Computed formation energy and band gap, crystals of space group P31m

For 14 crystals of space group P31m, formation energy and band gap were calculated with LDA, using GPAW. The results are collected below. The mean atomic mass is not a calculated result. It follows from the chemical formula.

| crystal | formation energy (eV/atom) | mean atomic mass (u) | band gap (eV) |
|---|---|---|---|
| TaPbSeS | -0.8825 | 124.80 | 0.00 |
| Ge5SnC6 | 0.4704 | 46.16 | 2.23 |
| Zn3SiGe2C3S3 | -0.1050 | 41.81 | 1.38 |
| Si5GeC6 | -0.1461 | 23.76 | 2.20 |
| Al5InSb6 | -0.1397 | 81.69 | 0.84 |
| Ta3Pb3SeS5 | -0.9952 | 116.98 | 0.00 |
| Mg3ICl5 | -1.9717 | 41.90 | 4.56 |
| Hf3TiSi2C6 | -0.1658 | 59.30 | 0.52 |
| Hf3Ti2SiC6 | -0.3639 | 60.95 | 0.00 |
| SiGe5C6 | 0.2832 | 38.61 | 2.32 |
| PtBi2 | -0.2330 | 204.35 | 0.00 |
| GeSn5C6 | 0.7127 | 61.52 | 1.44 |
| Cd2Hg3PbSe3S3 | -0.3774 | 113.91 | 0.32 |
| Al6As5N | -0.5771 | 45.88 | 0.77 |

Most crystals with a higher mean atomic mass have a smaller band gap, with some exceptions. The trend does not always hold. Ge5SnC6 has a higher mean atomic mass than Zn3SiGe2C3S3 (46.16 u against 41.81 u), yet its band gap is larger: 2.23 eV compared with 1.38 eV. With mean atomic masses of 41.81 u and 41.90 u, Zn3SiGe2C3S3 and Mg3ICl5 are close in mean atomic mass. Their band gaps, 1.38 eV and 4.56 eV, differ clearly. The mean band gap is 0.11 eV among the 3 crystals that contain selenium and 1.48 eV among the others.

Measured band gaps are usually larger than those calculated with LDA.